Crystals of four elements: Young's modulus, volume per atom, minimum optical phonon frequency and longitudinal speed of sound

Listed below are 9 crystals of four elements with their Young's modulus, volume per atom, minimum optical phonon frequency and longitudinal speed of sound, as computed with MACE-MPA-0 in MACE 0.3.16.

| crystal | structure | Young's modulus (GPa) | volume per atom (Å³) | min. optical phonon at Γ (cm⁻¹) | longitudinal speed of sound (km/s) |
|---|---|---|---|---|---|
| Al4In2As3N3 | Cm | 94 | 17.8 | 65.9 | 5.5 |
| SrZn2AsP | P3m1 | 82 | 22.0 | 73.2 | 4.6 |
| Al3BSb2As2 | Amm2 | 69 | 23.5 | 44.5 | 4.8 |
| BaSrRu2O6 | Fm-3m | 163 | 13.0 | -129.0 | 6.1 |
| Mn2CoNiP2 | Pmn2_1 | 220 | 11.3 | 124.9 | 6.0 |
| AlInCu2O4 | P-3m1 | 116 | 12.3 | 48.5 | 5.8 |
| TaNb7C4N4 | C2 | 293 | 11.3 | 117.1 | 7.4 |
| Al3CuP2S2 | P-4m2 | 89 | 19.9 | 70.0 | 6.7 |
| NiAg2PtSi4 | Pm | 70 | 17.1 | 28.4 | 4.0 |

Crystals with a higher Young's modulus generally have a higher longitudinal speed of sound as well. Although Mn2CoNiP2 has a higher Young's modulus than Al3CuP2S2 (220 GPa and 89 GPa), its longitudinal speed of sound of 6.0 km/s is lower than the 6.7 km/s of Al3CuP2S2.

The 3 crystals in the table that contain arsenic differ in mean longitudinal speed of sound from the others: 5.0 km/s compared with 6.0 km/s. Of the crystals listed, TaNb7C4N4 has the highest longitudinal speed of sound (7.4 km/s) and NiAg2PtSi4 the lowest (4.0 km/s).

Where a phonon frequency in the table is negative, the frequency is imaginary. This signifies that the structure is not stable in the form shown.